### Crystals of three elements and their density and net spin moment per atom

Here we collect 6 crystals of three elements. For each one the table gives the density and net spin moment per atom, calculated with PBE using SIESTA 5.4.2.

```
crystal               density (g/cm³)  net moment per atom (μB)
CoNiW2 (P4/mmm)                  15.0                     0.273
Fe4Ni3Pt (P4/mmm)                10.2                     1.677
VPtSi (half-Heusler)              9.2                     0.333
Ti2CoCu (P4/mmm)                  6.5                     0.113
LiFe6P4 (P-6m2)                   6.1                     0.637
BaCrS2 (P4/nmm)                   4.3                     0.999
```

Knowing the density of one of these crystals tells you little about its net spin moment per atom. The highest density in the table belongs to CoNiW2 (15.0 g/cm³). The lowest density belongs to BaCrS2 (4.3 g/cm³).